Here we look at 9 films that contain sulfur. For each one, the electron affinity, ionisation energy and band gap were calculated with LDA, using GPAW. The crystal structures used here had already been relaxed with HSE06, which is a different method.

| crystal | crystal structure | film | electron affinity (eV) | ionisation energy (eV) | band gap (eV) |
|---|---|---|---|---|---|
| MgS(11-20) | wurtzite | 18.1 Å | 3.564 | 6.721 | 3.16 |
| ZnAlPS(11-20) | R3m | 17.2 Å | 4.098 | 5.950 | 1.85 |
| Ba2SrS3(100) | Immm | 11.0 Å | 2.428 | 4.006 | 1.58 |
| Cu2SiS3(110) | Cmc2_1 | 16.3 Å | 4.011 | 5.460 | 1.45 |
| CdHgS2(100) | Pna2_1 | 3.6 Å | 4.317 | 5.763 | 1.45 |
| BeAg2SnS4(100) | I-4 | 14.1 Å | 4.219 | 5.518 | 1.30 |
| Sc2TeS2(010) | Immm | 7.6 Å | 4.558 | 5.629 | 1.07 |
| AgSbS(100) | Pnma | 6.2 Å | 4.532 | 4.935 | 0.40 |
| Bi2SO2(001) | Pnnm | 9.5 Å | 4.409 | 4.732 | 0.32 |

The band gap and the electron affinity tend to move in opposite directions in this table, although not without exception. Compare Sc2TeS2(010) with Bi2SO2(001). Although Sc2TeS2(010) has the larger band gap of the two (1.07 eV and 0.32 eV), its electron affinity of 4.558 eV is larger than the 4.409 eV of Bi2SO2(001). The largest electron affinity in this table is that of Sc2TeS2(010), 4.558 eV, while the smallest is that of Ba2SrS3(100), 2.428 eV.